Here we look at 15 point defects in crystals that contain hafnium. For each one the table gives outward shift of the neighbours, defect formation energy and density of states near the Fermi level, calculated with PBEsol using Quantum ESPRESSO.

```
crystal     crystal structure                                                     defect  mean outward shift of neighbours (Å)  defect formation energy (eV)  DOS within 0.4 eV of the Fermi level (states/eV per atom)
HfNbCN                    R3m                          N-on-C antisite, cell of 28 atoms                                 0.019                        −1.501                                                      0.323
HfSi2                    Cmcm       Si vacancy (next to 6 Hf and 2 Si), cell of 29 atoms                                −0.052                         0.056                                                      0.240
Hf9W4S               P6_3/mmc  Hf-on-W antisite (next to 6 Hf and 6 W), cell of 28 atoms                                 0.038                         0.927                                                      0.835
Hf2TaC3                 P-3m1        C vacancy (next to 3 Hf and 3 Ta), cell of 23 atoms                                 0.067                         1.316                                                      0.243
Zr2HfCN2                 P3m1                                C vacancy, cell of 23 atoms                                 0.060                         1.741                                                      0.295
ZrHf9                   P-6m2                               Zr vacancy, cell of 39 atoms                                −0.031                         2.148                                                      0.929
Hf2TiN3                 P-3m1                               Hf vacancy, cell of 23 atoms                                 0.073                         2.837                                                      0.304
ZrHf2TiSi4                 Pm                 Si vacancy (site 1 of 4), cell of 31 atoms                                −0.019                         2.985                                                      0.462
Zr2HfTiN4                 R3m                 Zr vacancy (site 2 of 2), cell of 31 atoms                                 0.068                         3.116                                                      0.300
Hf4CN2                   Cmme                  N vacancy (site 2 of 2), cell of 27 atoms                                 0.050                         3.448                                                      0.463
Hf4N3                     R3m                 Hf vacancy (site 1 of 4), cell of 27 atoms                                 0.092                         3.474                                                      0.389
Hf4CN3                   R-3m                  N vacancy (site 2 of 2), cell of 31 atoms                                 0.042                         3.649                                                      0.269
ZrHf2CN2                 P3m1                               Zr vacancy, cell of 23 atoms                                 0.083                         5.049                                                      0.159
Hf3TiC2N2                 R3m                 Hf vacancy (site 1 of 3), cell of 31 atoms                                 0.086                         6.252                                                      0.189
ZrHfC2                   R-3m                               Hf vacancy, cell of 31 atoms                                 0.089                         9.984                                                      0.292
```

For the outward shift of the neighbours, the two ends of the range are the Hf vacancy in Hf4N3 and the Si vacancy in HfSi2. The Hf vacancy in Hf4N3 sits at the top with 0.092 Å, and the Si vacancy in HfSi2 sits at the bottom with −0.052 Å. Compare the columns for outward shift of the neighbours and defect formation energy. Where the outward shift of the neighbours is larger, the defect formation energy is mostly higher too. Not every pair fits. Compare the Hf vacancy in Hf2TiN3 (outward shift of the neighbours 0.073 Å, defect formation energy 2.837 eV) with the N vacancy in Hf4CN3 (outward shift of the neighbours 0.042 Å, defect formation energy 3.649 eV). The outward shift of the neighbours is larger for the Hf vacancy in Hf2TiN3, and yet the defect formation energy is lower. Averaged over the 9 crystals that contain nitrogen, the outward shift of the neighbours is 0.064 Å. Averaged over all other crystals, it is 0.015 Å.

The defects have no charge. When atoms are added or removed, they are exchanged with the pure elements, and the energies are given on that basis.